The table below summarises the volume per atom, density and minimum direct gap of 18 crystals of three elements. All values were obtained from PBE+D3(BJ) calculations performed in CP2K.

| crystal | volume per atom (Å³) | density (g/cm³) | minimum direct gap (eV) |
|---|---|---|---|
| AlHO2 (Pmmn) | 8.1 | 3.082 | 5.1 |
| NaAlH4 (I4_1/a) | 10.8 | 1.382 | 5.0 |
| ZnSO4 (F-43m) | 20.4 | 2.189 | 4.0 |
| BaICl (P4/nmm) | 35.8 | 4.629 | 4.0 |
| Ge2N2O (Imm2) | 13.8 | 4.556 | 3.1 |
| Cs3TlCl6 (Fm-3m) | 39.4 | 3.435 | 2.6 |
| Na3SbO4 (I-43m) | 13.5 | 3.904 | 2.4 |
| CdH2O2 (P-3m1) | 10.1 | 4.820 | 2.0 |
| AlInP2 (R3m) | 22.9 | 3.698 | 1.6 |
| Zn3SeS2 (P3m1) | 20.6 | 4.550 | 1.5 |
| Mg4ZnSe5 (I4/m) | 20.2 | 4.579 | 1.2 |
| Sr2TeO (R-3m) | 25.6 | 5.162 | 1.1 |
| MgZn5O6 (P3m1) | 12.2 | 5.070 | 1.0 |
| ZnCdTe2 (P3m1) | 31.8 | 5.648 | 0.8 |
| Ga5InTe6 (Cm) | 31.0 | 5.487 | 0.7 |
| ZnPbTe2 (P-6m2) | 36.8 | 5.959 | 0.7 |
| LiAgS (half-Heusler) | 17.0 | 4.773 | 0.6 |
| SiPbO4 (I4_1md) | 11.1 | 7.469 | 0.4 |

A larger minimum direct gap is, for the most part, accompanied by a lower density. BaICl and AlInP2 run counter to this tendency. The minimum direct gap of BaICl (4.0 eV) exceeds that of AlInP2 (1.6 eV), whereas the density of BaICl (4.629 g/cm³) is higher than that of AlInP2 (3.698 g/cm³). A mean density of 2.721 g/cm³ is obtained for the 3 crystals that contain aluminium, as opposed to 4.815 g/cm³ for the rest of the set.